Calculated defect formation energy, outward shift of the neighbours and maximum shift of a host atom of point defects in crystals that contain oxygen

This memo collects calculated defect formation energy, outward shift of the neighbours and maximum shift of a host atom for 11 point defects in crystals that contain oxygen. The calculations were run with PET-OMAD-S in UPET.

| crystal | crystal structure | defect | defect formation energy (eV) | mean outward shift of neighbours (Å) | max. shift of a host atom (Å) |
|---|---|---|---|---|---|
| HfWO4 | P4/mmm | Hf-on-W antisite, cell of 24 atoms | −5.913 | 0.04 | 0.040 |
| SnO2 | P3_221 | O vacancy, cell of 26 atoms | 0.208 | −0.25 | 0.345 |
| BaCu3O4 | Cmmm | Cu vacancy (site 2 of 2), cell of 31 atoms | 1.075 | 0.21 | 0.248 |
| AlInCu2O4 | P2/m | In-on-Al antisite, cell of 32 atoms | 3.727 | 0.20 | 0.227 |
| Cu6SnO8 | Fm-3m | Sn-on-Cu antisite, cell of 30 atoms | −0.801 | 0.05 | 0.072 |
| MgZnCdO3 | P3m1 | Cd-on-Mg antisite, cell of 24 atoms | 3.924 | 0.11 | 0.115 |
| Si2SnO6 | C2 | Si-on-Sn antisite, cell of 36 atoms | −4.334 | −0.30 | 0.382 |
| Sr2TiTaO6 | P4/mmm | Sr vacancy, cell of 29 atoms | 2.682 | 0.07 | 0.097 |
| Ca2CuBr2O2 | – | Br vacancy, sheet, cell of 27 atoms | 2.390 | 0.08 | 0.136 |
| Bi2SeO2 | I4/mmm | Bi vacancy, cell of 24 atoms | 4.604 | 0.15 | 0.155 |
| SnPbO3 | cubic perovskite | Pb vacancy, cell of 39 atoms | 3.525 | 0.14 | 0.142 |

The maximum shift of a host atom ranges from 0.040 Å for the Hf-on-W antisite in HfWO4 to 0.382 Å for the Si-on-Sn antisite in Si2SnO6. In this table, the outward shift of the neighbours and the maximum shift of a host atom show no clear relation to each other.

The defects are neutral, and their energies are given for atoms exchanged with the pure elements.